# Table of mean nearest-neighbour distance and band gap for crystals that contain gallium

For 12 crystals that contain gallium, the mean nearest-neighbour distance and band gap were calculated with HSE06 using VASP, and the results are collected below.

| crystal | structure | mean nearest-neighbour distance (Å) | band gap (eV) |
|---|---|---|---|
| GaAgTe2 | P-4m2 | 2.691 | 0.532 |
| AlGa2As2P | Imm2 | 2.400 | 2.091 |
| La2AlGaO6 | R-3 | 2.018 | 5.940 |
| Ga4Te5Se | P1 | 2.539 | 1.570 |
| Ga3InAs4 | P-43m | 2.492 | 0.921 |
| TaNb3Ga4O16 | C2 | 1.916 | 4.817 |
| GaHO2 | R-3m | 1.976 | 2.526 |
| AlGa3O6 | R3 | 1.902 | 5.264 |
| Al3GaTe2S4 | Cm | 2.337 | 2.909 |
| AlGaAg2O4 | P-3m1 | 1.996 | 2.463 |
| Sc5GaN6 | C2/m | 2.219 | 1.486 |
| GaIn3As4 | Pm-3m | 2.800 | 0.000 |

The largest mean nearest-neighbour distance in the table belongs to GaIn3As4 (2.800 Å), the smallest mean nearest-neighbour distance to AlGa3O6 (1.902 Å). The band gap is usually smaller where the mean nearest-neighbour distance is larger.

Compared with Sc5GaN6, AlGa2As2P has a larger mean nearest-neighbour distance (2.400 Å versus 2.219 Å) and yet a larger band gap (2.091 eV versus 1.486 eV). The comparison of La2AlGaO6 with TaNb3Ga4O16 also runs against the tendency. La2AlGaO6 has a larger mean nearest-neighbour distance, 2.018 Å compared with 1.916 Å, while its band gap, 5.940 eV, is larger than that of TaNb3Ga4O16, 4.817 eV. La2AlGaO6 and AlGaAg2O4 have nearly the same mean nearest-neighbour distance, 2.018 Å and 1.996 Å, but their band gap differs clearly, 5.940 eV against 2.463 eV.